# Computed transverse speed of sound, volume per atom and elastic constant C12 of crystals of three elements

Below are 16 crystals of three elements with their transverse speed of sound, volume per atom and elastic constant C12. The values were calculated with PET-MAD-S 1.6, using UPET.

```
crystal                transverse speed of sound (km/s)  volume per atom (Å³)  C12 (GPa)
ZrV3C4 (R-3m)                                     5.272                 9.957     120.40
ZrNbN2 (P4/mmm)                                   3.496                11.494     232.91
NbSi2C3 (P3m1)                                    5.049                11.591      86.70
Hf5SiN8 (R-3m)                                    3.078                12.315     153.50
YInN2 (P4/mmm)                                    3.913                13.742      73.07
Cu4AgSn (F-43m)                                   2.086                14.207      90.99
TiNbSi2 (R-3m)                                    3.273                16.442      73.41
Y4GaN5 (R3m)                                      2.679                16.928      93.36
Ni3Sn2Te2 (R-3m)                                  1.769                19.372      54.75
TiPdSn (half-Heusler)                             2.597                19.627      91.37
Zr2GaSb3 (P-4m2)                                  2.610                22.699      54.64
Al3Ga4As7 (R3m)                                   2.954                22.853      39.45
ZnHg4S5 (R3m)                                     1.496                24.738      44.87
Ga7Sb6As (R3m)                                    2.372                28.027      30.81
InAuSe2 (P3m1)                                    1.224                28.083      67.38
LaSnPb2 (P4/mmm)                                  1.244                29.248      46.88
```

ZrNbN2 has the highest elastic constant C12 in the table (232.91 GPa). The lowest elastic constant C12 belongs to Ga7Sb6As (30.81 GPa). There is a tendency for the elastic constant C12 to be lower in crystals whose volume per atom is larger. An exception is TiPdSn: its volume per atom is larger than that of YInN2 (19.627 Å³ against 13.742 Å³), yet its elastic constant C12 is higher (91.37 GPa against 73.07 GPa). Of the crystals, 4 contain nitrogen. Their mean elastic constant C12 is 138.21 GPa, that of the others 66.80 GPa.